This table holds 7 films with (010) faces. Each row gives the work function and density of states near the Fermi level, calculated with r2SCAN+rVV10 in VASP. The geometries are those relaxed with PBEsol, not with the method used for the values.

| crystal | crystal structure | film | work function (eV) | DOS within 0.2 eV of the Fermi level (states/eV per atom) |
|---|---|---|---|---|
| ZrHf2Ti2N5(010) | Imm2 | 6.6 Å | 2.258 | 0.392 |
| Zr3MoC4(010) | C2/m | 8.1 Å | 3.314 | 0.312 |
| Ni2SiGe(010) | Pmc2_1 | 16.9 Å | 4.444 | 0.407 |
| TiGe2(010) | Fddd | 4.3 Å | 4.727 | 0.607 |
| Cu3Pt(010) | C2/m | 4.1 Å | 4.736 | 0.442 |
| Al6Ni5Cu(010) | Cmmm | 12.2 Å | 4.842 | 0.419 |
| FeB4(010) | Pnnm | 13.2 Å | 5.822 | 0.196 |

FeB4(010) has the largest work function in the table, at 5.822 eV. ZrHf2Ti2N5(010) has the smallest, at 2.258 eV. In this table the density of states near the Fermi level and the work function show no clear relation.